Computed band gaps for crystals that contain tin

In the following table, 9 crystals that contain tin are compared by their band gaps, as calculated with HSE06 in VASP 6.6.1. Structural relaxation preceded the calculations and was carried out with r2SCAN+D3(BJ). No calculation is involved in the mean atomic mass, which is obtained from the formula of each crystal.

| crystal | structure | band gap (eV) | mean atomic mass (u) |
|---|---|---|---|
| CuSnH12N2O6 | P-1 | 4.01 | 14.5 |
| MgSn3O4 | I4mm | 1.47 | 55.6 |
| Sn2TeSe3 | P3m1 | 0.00 | 100.3 |
| SiSnS4 | P3m1 | 1.73 | 45.8 |
| PtSnTe4 | P3m1 | 0.00 | 137.4 |
| ZrSnTe4 | P-3m1 | 0.00 | 120.1 |
| ZrSn3Se3S5 | P1 | 1.18 | 70.4 |
| SnTe2 | CdI2 type | 0.00 | 124.6 |
| SnS2 | P6_3mc | 2.13 | 60.9 |

For the 4 crystals that contain tellurium, the mean band gap comes to 0.00 eV, whereas the other crystals average 2.10 eV. In most cases, a crystal with a larger band gap than another has the lower mean atomic mass of the two. Compared with MgSn3O4, SnS2 has a larger band gap (2.13 eV versus 1.47 eV) but a higher mean atomic mass (60.9 u versus 55.6 u), contrary to the general pattern.